### Computed mean nearest-neighbour distance and minimum direct gap for crystals that contain indium

For 9 crystals that contain indium, the mean nearest-neighbour distance and minimum direct gap given here were obtained from SCAN+rVV10 calculations carried out with VASP. The mean atomic mass is fixed by the formula of each crystal and is therefore not a calculated quantity.

<table>
<tr><th>crystal</th><th>structure</th><th>mean atomic mass (u)</th><th>mean nearest-neighbour distance (Å)</th><th>minimum direct gap (eV)</th></tr>
<tr><td>InS</td><td>Pnnm</td><td>73.44</td><td>2.511</td><td>2.05</td></tr>
<tr><td>Al2GaInP4</td><td>P3m1</td><td>45.30</td><td>2.380</td><td>1.52</td></tr>
<tr><td>YInSeS</td><td>R3m</td><td>78.69</td><td>2.846</td><td>2.43</td></tr>
<tr><td>In3AsP2</td><td>I-4m2</td><td>80.22</td><td>2.563</td><td>0.62</td></tr>
<tr><td>In2S3</td><td>I4_1md</td><td>65.16</td><td>2.428</td><td>2.26</td></tr>
<tr><td>AlIn3As4</td><td>P3m1</td><td>83.89</td><td>2.559</td><td>0.39</td></tr>
<tr><td>In2Ge2O7</td><td>C2/m</td><td>44.26</td><td>1.814</td><td>2.63</td></tr>
<tr><td>InSe</td><td>P-6m2</td><td>96.90</td><td>2.642</td><td>0.65</td></tr>
<tr><td>LiInO2</td><td>I4_1/amd</td><td>38.44</td><td>2.164</td><td>3.21</td></tr>
</table>

In general, a higher mean atomic mass goes along with a larger mean nearest-neighbour distance in this set. The tendency does not hold for every pair. AlIn3As4 has the higher mean atomic mass (83.89 u against 78.69 u for YInSeS), yet its mean nearest-neighbour distance of 2.559 Å is smaller than that of YInSeS, at 2.846 Å. Among the entries, YInSeS has the largest mean nearest-neighbour distance at 2.846 Å, while In2Ge2O7 has the smallest, at 1.814 Å.